**Calculated mean nearest-neighbour distance, density, elastic constant C11 and elastic constant C13 of crystals of space group R-3m**

The table below gives the mean nearest-neighbour distance, density, elastic constant C11 and elastic constant C13 of 10 crystals of space group R-3m, all calculated with SevenNet-l3i5 in SevenNet 0.13.0.

```
crystal     mean nearest-neighbour distance (Å)  density (g/cm³)  C11 (GPa)  C13 (GPa)
TiW2B6                                     1.94           10.035      425.1      181.4
Ta8C5                                      2.19           14.476      352.6      184.0
AlAuO2                                     2.12            9.498      351.8       83.1
Ni6HgSn                                    2.54           10.708      226.1       94.6
Co2Ni3Si10                                 2.30            4.853      211.1      139.4
TiSnO2                                     2.25            4.845      201.9        3.6
Cu3Rh3Sn2                                  2.67           10.029      194.2       95.0
Cu3Ag2                                     2.61            9.341      173.1       78.7
TiCu                                       2.75            6.195      127.3       84.0
BaNiSe2                                    2.80            5.975       20.4       50.3
```

If you compare two crystals, the one with the higher elastic constant C11 usually has the smaller mean nearest-neighbour distance. Take Ni6HgSn and TiSnO2, which do not fit: the elastic constant C11 of Ni6HgSn is higher (226.1 GPa, against 201.9 GPa for TiSnO2), whilst its mean nearest-neighbour distance is larger (2.54 Å, against 2.25 Å). The mean elastic constant C11 is 152.5 GPa for the 3 crystals that contain nickel and 260.9 GPa for all the others.